# Crystals that contain silver: computed maximum zone-centre phonon frequency without LO shift, density and minimum optical phonon frequency

We calculated the maximum zone-centre phonon frequency without LO shift, density and minimum optical phonon frequency of 8 crystals that contain silver. The method was PBE, and the program was VASP. The results are in the table. The mean atomic mass was not a result of the calculations. It followed from the formula.

| crystal | structure | max. phonon at Γ, no LO shift (cm⁻¹) | mean atomic mass (u) | density (g/cm³) | min. optical phonon at Γ (cm⁻¹) |
|---|---|---|---|---|---|
| AgSbTeSe | P3m1 | 147 | 109.1 | 6.7 | 41.84 |
| CdAg2Au | P3m1 | 153 | 131.3 | 11.7 | 42.67 |
| Ag3Au | Cu3Au type | 154 | 130.1 | 12.1 | 92.66 |
| AgInTe2 | P-4m2 | 163 | 119.5 | 5.7 | 33.17 |
| Na3Ag2Cl5 | C2/m | 196 | 46.2 | 3.4 | 40.55 |
| MgScTlAg | F-43m | 199 | 95.4 | 7.5 | 77.53 |
| Cs3KAg2As2 | Pm | 203 | 100.4 | 4.5 | 36.49 |
| GaAgSe2 | I-42d | 225 | 83.9 | 5.4 | 27.03 |

The highest density belonged to Ag3Au. It came to 12.1 g/cm³. The lowest belonged to Na3Ag2Cl5, at 3.4 g/cm³. A higher density generally went with a higher mean atomic mass. This was a tendency, not a strict rule. Compare MgScTlAg with AgInTe2. The density of MgScTlAg was 7.5 g/cm³, that of AgInTe2 was 5.7 g/cm³. The mean atomic mass came to 95.4 u and 119.5 u. So the mean atomic mass of MgScTlAg was lower, against the tendency. Why was AgInTe2 less dense than MgScTlAg despite its heavier atoms? Its atoms took up more room, 35.0 Å³ against 21.1 Å³. Density is mean atomic mass divided by volume per atom, so the volume settled it. PBE usually gives volumes slightly larger than measured. Densities therefore come out slightly too low.